Calculated volume per atom and minimum direct gap of crystals that contain phosphorus

Here 16 crystals that contain phosphorus are set side by side by their volume per atom and minimum direct gap. Every value was computed with LDA using VASP 6.6.1.

| crystal | structure | volume per atom (Å³) | minimum direct gap (eV) |
|---|---|---|---|
| InP | R-3m | 24.85 | 0.557 |
| KGe3P3 | Pmc2_1 | 23.97 | 1.351 |
| Al2Ga4Sb3P3 | P-4m2 | 23.72 | 0.270 |
| AlIn3P4 | Cm | 23.53 | 1.155 |
| NaMgP | P6_3mc | 23.51 | 0.855 |
| AlIn3P4 | P-43m | 23.51 | 1.233 |
| GaIn2P3 | P3m1 | 23.06 | 0.551 |
| GaInP2 | Pmn2_1 | 22.08 | 0.902 |
| ZnSnP2 | I-42d | 21.79 | 0.829 |
| Ga2AsP | Pmn2_1 | 20.81 | 1.130 |
| Al4AsP3 | R3m | 20.72 | 2.115 |
| Al6AsP5 | P-4m2 | 20.53 | 1.345 |
| SrLi4P2 | R-3m | 16.81 | 1.718 |
| BP | R-3m | 11.43 | 2.383 |
| BP | wurtzite | 11.38 | 2.729 |
| BP | zinc blende | 11.38 | 3.423 |

Among the 3 entries that contain boron, the mean volume per atom is 11.40 Å³, while for the others it is 22.22 Å³. Broadly speaking, a larger minimum direct gap goes hand in hand with a smaller volume per atom in this table. KGe3P3 and ZnSnP2 go against the tendency: KGe3P3 has the larger minimum direct gap of the two (1.351 eV against 0.829 eV), while its volume per atom is larger (23.97 Å³ against 21.79 Å³).